### Table of crystals that contain lithium with transverse speed of sound and mean nearest-neighbour distance

The following table holds calculated transverse speed of sound and mean nearest-neighbour distance for 16 crystals that contain lithium. The unnamed code was used with r2SCAN for all of them.

```
crystal            structure  transverse speed of sound (km/s)  mean nearest-neighbour distance (Å)
Li8TiO6               P6_3cm                             4.752                                1.897
LiZnP           half-Heusler                             3.937                                2.470
Li2NiO2                 Immm                             3.920                                1.900
Li2ZnAl                F-43m                             3.741                                2.674
LiAlSi                P4/nmm                             3.622                                2.586
LiAl2Rh              Heusler                             3.610                                2.595
LiIr2Si              Heusler                             3.118                                2.498
LiTaNbAgO6                R3                             2.783                                1.971
Sr2LiRuO6               I4/m                             2.688                                2.037
CaLi               CsCl type                             2.647                                3.468
Li4Mg3Bi               Im-3m                             2.557                                2.975
Li2In                   Cmcm                             2.360                                2.819
Na2LiLu3Rh3Sb3          Imm2                             2.296                                2.847
LiAg7                  Fm-3m                             1.894                                2.887
LiGaTe2                I-42d                             1.781                                2.665
LiInTe2                I-42d                             1.586                                2.779
```

No crystal in the table has a transverse speed of sound above that of Li8TiO6, which is 4.752 km/s. No crystal has one below that of LiInTe2, which is 1.586 km/s. Compare the mean nearest-neighbour distance with the transverse speed of sound. Where the mean nearest-neighbour distance is larger, the transverse speed of sound tends to be lower. The tendency does not hold for Li2ZnAl and Sr2LiRuO6. The mean nearest-neighbour distance of Li2ZnAl is 2.674 Å, that of Sr2LiRuO6 is 2.037 Å. The transverse speed of sound of Li2ZnAl is 3.741 km/s, that of Sr2LiRuO6 is 2.688 km/s, so it is higher for Li2ZnAl. Compare Li2ZnAl with LiGaTe2. The mean nearest-neighbour distance is almost equal, 2.674 Å against 2.665 Å. The transverse speed of sound is not, 3.741 km/s against 1.781 km/s.